Minimum direct gaps for a set of crystals that contain tin

Calculated minimum direct gaps are given for 15 crystals that contain tin, using RPBE as implemented in GPAW. Prior to these calculations, the geometries were relaxed using PBE. Mean atomic masses follow directly from the chemical formulae and were not computed.

```
crystal            structure  mean atomic mass (u)  minimum direct gap (eV)
Sr2TiSnO6               P4/m                  43.8                     3.03
Si3SnO8                   P3                  27.6                     3.46
HfCd2SnO6               I4/m                  61.8                     1.23
ZnSnO2                    Pm                  54.0                     1.16
Si5SnC6                 P3m1                  27.6                     2.39
CdSnO2                    Pm                  65.8                     0.66
Sn2CO6                  C222                  38.4                     1.71
Si2GeSnO8               Pmmm                  31.3                     1.60
PtSn3S8                 R-3m                  67.3                     1.20
PtSnSe                 P2_13                 130.9                     0.70
BaSnO3      cubic perovskite                  60.8                     0.98
SnSeS                   Imma                  76.6                     0.53
BaSrTiSnO6              Pmmm                  48.8                     2.90
SnSiO4               P-42_1m                  35.1                     1.84
Zr3Sn3N8                  R3                  53.0                     1.15
```

- Minimum direct gaps range from 0.53 eV for SnSeS to 3.46 eV for Si3SnO8.
- In general, minimum direct gap falls as mean atomic mass rises in this set.
- Compared with Si2GeSnO8, BaSrTiSnO6 has a higher mean atomic mass (48.8 u versus 31.3 u) and yet a larger minimum direct gap (2.90 eV versus 1.60 eV).
- A mean minimum direct gap of 2.32 eV is found for the 4 crystals that contain silicon. The remaining crystals average 1.39 eV.

These results do not establish that every crystal listed can be made, and some are known only from calculations.